**Crystals that contain tantalum: computed longitudinal speed of sound and volume per atom**

Calculations with HISS in the unnamed plane-wave code were carried out for 8 crystals that contain tantalum, and the resulting longitudinal speed of sound and volume per atom are collected in the table.

| crystal | structure | longitudinal speed of sound (km/s) | volume per atom (Å³) |
|---|---|---|---|
| TaPd | R-3m | 4.4 | 16.288 |
| Ta5Nb | R-3m | 4.5 | 18.441 |
| TaNb | R-3m | 4.9 | 18.342 |
| TaW2Mo | Heusler | 5.2 | 16.066 |
| TaNb5 | F-43m | 5.3 | 18.377 |
| HfTa2SiC4 | P3m1 | 5.7 | 13.357 |
| ZrTa2SiC4 | P3m1 | 6.0 | 13.453 |
| TaV3C4 | Pm-3m | 9.1 | 9.256 |

Longitudinal speed of sound and volume per atom run roughly against each other: the crystals with a higher longitudinal speed of sound mostly have a smaller volume per atom. A counterexample is given by TaNb5 and TaPd. Although TaNb5 has the higher longitudinal speed of sound (5.3 km/s against 4.4 km/s), a larger volume per atom is obtained for it (18.377 Å³ against 16.288 Å³). A mean longitudinal speed of sound of 6.9 km/s is obtained for the 3 crystals that contain carbon, compared with 4.9 km/s for the others.